We calculated the effective electron mass, density, effective hole mass and minimum direct gap of 19 crystals that contain sodium with LDA, using SIESTA, and collected the results in the table below.

| crystal | electron mass (mₑ) | density (g/cm³) | hole mass (mₑ) | minimum direct gap (eV) |
|---|---|---|---|---|
| NaCuO (I4/mmm) | 0.610 | 4.01 | 3.04 | 1.51 |
| NaLiMg2F6 (Amm2) | 0.561 | 3.21 | 2.20 | 7.01 |
| NaN3 (R-3m) | 1.425 | 2.01 | 1.97 | 4.09 |
| RbNaPb2F6 (P4/mmm) | 0.446 | 5.41 | 1.05 | 3.29 |
| NaBrF (I4/mmm) | 0.607 | 3.78 | 1.01 | 0.75 |
| BaNa2S2 (P-3m1) | 0.281 | 3.21 | 0.89 | 3.05 |
| Na2Li2TeSe (R3m) | 0.256 | 3.10 | 0.59 | 2.18 |
| NaTlI2 (P4/mmm) | 0.402 | 6.21 | 0.53 | 2.16 |
| NaLi5Sb2 (P3m1) | 0.290 | 3.12 | 0.45 | 1.52 |
| NaAlTe2 (I-42d) | 0.187 | 4.02 | 0.43 | 2.22 |
| NaCaP (P-62m) | 0.288 | 2.44 | 0.42 | 1.24 |
| NaSrP (P-62m) | 0.254 | 3.28 | 0.28 | 1.22 |
| CsNa2P (Heusler) | 0.296 | 3.44 | 0.27 | 1.04 |
| BaNaP (P-62m) | 0.287 | 3.95 | 0.27 | 0.68 |
| NaLi5Bi2 (P3m1) | 0.282 | 4.62 | 0.22 | 0.67 |
| Na3Sb (P6_3/mmc) | 0.075 | 2.89 | 0.21 | 0.50 |
| NaIn2CuTe2Se2 (C2) | 0.063 | 5.20 | 0.15 | 0.35 |
| RbNaPb2Br6 (P4/mmm) | 0.166 | 4.29 | 0.11 | 1.24 |
| RbNaPb2I6 (P4/mmm) | 0.131 | 4.52 | 0.09 | 1.04 |

In general, a larger effective hole mass went together with a larger minimum direct gap, although not in every case. One deviation concerned NaCuO and BaNa2S2. Although NaCuO had the larger effective hole mass, with 3.04 mₑ against 0.89 mₑ, its minimum direct gap (1.51 eV) was smaller than that of BaNa2S2 (3.05 eV). Among these crystals, the minimum direct gap was largest for NaLiMg2F6, with 7.01 eV, and smallest for NaIn2CuTe2Se2, with 0.35 eV.